This table contains 11 crystals that contain carbon together with their maximum zone-centre phonon frequency without LO shift and mean nearest-neighbour distance, each calculated with CHGNet 0.3.0 as implemented in the chgnet package.

```
crystal  structure  max. phonon at Γ, no LO shift (cm⁻¹)  mean nearest-neighbour distance (Å)
ZrNbCN      P4/mmm                                 422.5                                 2.26
MgC2        I4/mmm                                1799.9                                 1.57
SiC       wurtzite                                 665.0                                 1.89
Si7C            R3                                 702.1                                 2.08
Si3C          P3m1                                 679.2                                 2.01
SrC2        I4/mmm                                1773.2                                 1.77
Rb2PtC2      P-3m1                                1699.7                                 2.17
NbC      rock salt                                  96.2                                 2.25
ZrC      rock salt                                 348.7                                 2.36
K2PtC2       P-3m1                                1726.3                                 2.11
SiC      NiAs type                                 632.3                                 2.03
```

MgC2 has the highest maximum zone-centre phonon frequency without LO shift of all entries, 1799.9 cm⁻¹, while NbC has the lowest maximum zone-centre phonon frequency without LO shift, 96.2 cm⁻¹. A higher maximum zone-centre phonon frequency without LO shift is mostly accompanied by a smaller mean nearest-neighbour distance in this table. An exception is K2PtC2: its maximum zone-centre phonon frequency without LO shift is higher than that of SiC (wurtzite) (1726.3 cm⁻¹ against 665.0 cm⁻¹), yet its mean nearest-neighbour distance is larger (2.11 Å against 1.89 Å).